# Calculated change in volume per atom, substitution energy and distance to the site's neighbours of scandium-doped crystals

The table below lists the change in volume per atom, substitution energy and distance to the site's neighbours of 13 scandium-doped crystals. All values were calculated with PET-OMat-S+D3(BJ) in UPET.

```
crystal     crystal structure                                                                 defect  change in volume (%)  substitution energy (eV)  mean distance to neighbours (Å)
ThSnI6                  P-31c                                             Sc-doped, cell of 32 atoms                  -2.4                     1.082                            2.888
ZrSe2               CdI2 type                                             Sc-doped, cell of 27 atoms                  -0.1                    -0.027                            2.690
WTeSe                    P3m1                                             Sc-doped, cell of 36 atoms                   0.8                    -1.570                            2.644
CdS                 rock salt                                             Sc-doped, cell of 32 atoms                  -0.2                    -3.259                            2.620
ZrHf3Se3S5                 Cm                                             Sc-doped, cell of 24 atoms                  -0.3                     0.301                            2.605
Mo2Se3S                  P3m1                                             Sc-doped, cell of 24 atoms                   1.2                    -0.249                            2.604
TaP                    I4_1md                                             Sc-doped, cell of 36 atoms                   0.6                    -0.281                            2.548
W4TeS7                   P3m1                                             Sc-doped, cell of 36 atoms                   1.0                    -0.466                            2.505
WMoSe2S2                P-6m2                                             Sc-doped, cell of 24 atoms                   0.8                    -0.433                            2.499
MoSeS                   P-6m2                                             Sc-doped, cell of 24 atoms                   0.8                    -0.380                            2.498
MoS2                 P6_3/mmc  Sc-doped, +0.75% biaxial strain in the (0001) plane, cell of 24 atoms                  -1.1                     0.141                            2.474
Si3SnC4                  P3m1   Sc-doped, +1.5% biaxial strain in the (0001) plane, cell of 32 atoms                   0.5                    -0.803                            2.139
Sr2Ti3O8                 C2/m                                             Sc-doped, cell of 26 atoms                   2.4                     0.999                            2.119
```

The change in volume per atom does not follow the substitution energy in any clear way here. In what follows, the defects carry no charge. Their energies assume that atoms are exchanged with the pure elements.